## Point defects in crystals that contain silicon, calculated maximum shift of a host atom and outward shift of the neighbours

Listed are 11 point defects in crystals that contain silicon with their maximum shift of a host atom and outward shift of the neighbours, all computed at the SevenNet-0 level in SevenNet.

| crystal | crystal structure | defect | max. shift of a host atom (Å) | mean outward shift of neighbours (Å) |
|---|---|---|---|---|
| SiO2 | C2 | O vacancy (site 1 of 5), cell of 23 atoms | 0.309 | -0.173 |
| Ge2SiN4 | P2_1/m | N vacancy (site 2 of 4), cell of 27 atoms | 0.348 | -0.111 |
| SiGe2SnO8 | Cmm2 | O vacancy (next to 2 Ge and 1 Sn), cell of 23 atoms | 0.319 | -0.105 |
| SiGe | C2/m | Si vacancy (site 2 of 3), cell of 35 atoms | 0.372 | -0.229 |
| Si3N4 | P31c | N vacancy (site 4 of 4), cell of 27 atoms | 0.147 | -0.144 |
| Si3Ge | R3m | Ge-on-Si antisite (next to 4 Si), cell of 64 atoms | 0.049 | 0.049 |
| SiC | I-4m2 | Si vacancy, +1% biaxial strain in the (001) plane, cell of 31 atoms | 0.166 | 0.166 |
| SiSn3 | P-4m2 | Sn vacancy (next to 4 Sn), cell of 31 atoms | 0.509 | -0.469 |
| Si3Ge2 | R3m | Ge vacancy (site 3 of 4), cell of 29 atoms | 0.345 | -0.266 |
| Si11Ge | Cm | Si vacancy (site 1 of 11), cell of 35 atoms | 0.201 | -0.176 |
| Pt10Si2SnPb | Pmmm | Sn-on-Si antisite, cell of 28 atoms | 0.173 | 0.153 |

A larger outward shift of the neighbours tends to go with a smaller maximum shift of a host atom. Against this, the N vacancy in Ge2SiN4 has a larger outward shift of the neighbours than the Si vacancy in Si11Ge (-0.111 Å against -0.176 Å) but a larger maximum shift of a host atom (0.348 Å against 0.201 Å). The Sn vacancy in SiSn3 has the largest maximum shift of a host atom in the table (0.509 Å), the Ge-on-Si antisite in Si3Ge the smallest maximum shift of a host atom (0.049 Å).